Each row of the table is one of 6 phosphorus vacancies in crystals that contain phosphorus. The columns give outward shift of the neighbours and maximum shift of a host atom, calculated with r2SCAN+D3(BJ) and the unnamed program.

| crystal | crystal structure | defect | mean outward shift of neighbours (Å) | max. shift of a host atom (Å) |
|---|---|---|---|---|
| Al3Ga2Sb3P2 | R3m | P vacancy (site 2 of 2), cell of 39 atoms | -0.54 | 2.21 |
| AlB2PN2 | Cm | P vacancy, cell of 35 atoms | -0.09 | 0.58 |
| Al3B2AsP4 | R3m | P vacancy (site 3 of 4), cell of 39 atoms | 0.27 | 0.27 |
| GaInP2 | R-3m | P vacancy, cell of 27 atoms | 0.18 | 0.24 |
| Ga4PN3 | P-43m | P vacancy, cell of 63 atoms | -0.20 | 0.20 |
| AlP | zinc blende | P vacancy, cell of 53 atoms | -0.15 | 0.15 |

For the P vacancy in Al3Ga2Sb3P2 the maximum shift of a host atom is 2.21 Å, the largest value in the table. For the P vacancy in AlP it is 0.15 Å, the smallest value. Sorting by the maximum shift of a host atom does not put the outward shift of the neighbours in any clear order. The two quantities appear unrelated here.